Calculated electron affinity and ionisation energy of films with (100) faces

For 11 films with (100) faces, the electron affinity and ionisation energy below were calculated with HSE06 in VASP. The geometries come from an earlier relaxation with another method, PBEsol.

| crystal | crystal structure | film | electron affinity (eV) | ionisation energy (eV) |
|---|---|---|---|---|
| PbSnS2(100) | C2/m | 20.6 Å | 3.570 | 4.471 |
| Si3Ge2Sn(100) | Imm2 | 8.0 Å, H-capped | 3.244 | 4.806 |
| In3Sb2As(100) | I-4m2 | 9.1 Å | 3.719 | 4.975 |
| Ga3SbAs2(100) | I-4m2 | 4.1 Å | 3.549 | 5.224 |
| In2Te5(100) | I4/m | 12.0 Å | 4.199 | 5.882 |
| Al5As4P(100) | I-4m2 | 8.0 Å | 4.070 | 5.904 |
| YbH2(100) | Pnma | 11.3 Å | 1.959 | 6.088 |
| CdCu2GeSe4(100) | I-42m | 14.3 Å | 4.747 | 6.160 |
| MgH2(100) | rutile | 20.1 Å | 2.472 | 6.804 |
| HfTiO4(100) | Pmma | 5.8 Å | 3.720 | 7.561 |
| KGaF4(100) | I-4m2 | 14.9 Å | 3.202 | 10.248 |

In this table, ionisation energy and electron affinity show no clear relation. The largest electron affinity belongs to CdCu2GeSe4(100), at 4.747 eV, and the smallest electron affinity to YbH2(100), at 1.959 eV.